The defect formation energy, maximum shift of a host atom and outward shift of the neighbours of nitrogen vacancies in crystals that contain nitrogen

The table below lists the defect formation energy, maximum shift of a host atom and outward shift of the neighbours of 7 nitrogen vacancies in crystals that contain nitrogen, all of which I calculated with PET-OMat-S in UPET 0.3.1.

\begin{tabular}{lrrrrr}
\hline
crystal & crystal structure & defect & defect formation energy (eV) & max. shift of a host atom (Å) & mean outward shift of neighbours (Å) \\
\hline
Si2GeN4 & P1 & N vacancy (site 8 of 16), cell of 27 atoms & 3.789 & 0.314 & -0.043 \\
Hf4CN2 & I-4m2 & N vacancy (site 1 of 2), cell of 34 atoms & 3.724 & 0.061 & 0.059 \\
Al3Ga2InN6 & Cm & N vacancy (site 2 of 6), cell of 35 atoms & 3.682 & 0.082 & 0.005 \\
Zr6HfC2N5 & Cm & N vacancy (site 5 of 5), cell of 27 atoms & 3.382 & 0.077 & 0.068 \\
Si3Ge3N8 & Cc & N vacancy (site 1 of 8), cell of 27 atoms & 3.291 & 0.146 & -0.060 \\
TaMoN & P4/nmm & N vacancy, cell of 23 atoms & 2.673 & 0.082 & -0.031 \\
TaWMoN3 & P3m1 & N vacancy (next to 3 Ta and 3 W), cell of 23 atoms & 1.930 & 0.069 & -0.022 \\
\hline
\end{tabular}

At the top of the range for maximum shift of a host atom is the N vacancy in Si2GeN4 with 0.314 Å, and at the bottom is the N vacancy in Hf4CN2 with 0.061 Å. In general I found that a larger outward shift of the neighbours goes together with a smaller maximum shift of a host atom, but not in every case. I noticed at least one case that does not fit. With -0.043 Å, the outward shift of the neighbours of the N vacancy in Si2GeN4 is larger than the -0.060 Å of the N vacancy in Si3Ge3N8, but the maximum shift of a host atom of the N vacancy in Si2GeN4 is larger, at 0.314 Å against 0.146 Å. The defects are neutral, and their energies are for atoms exchanged with the pure elements.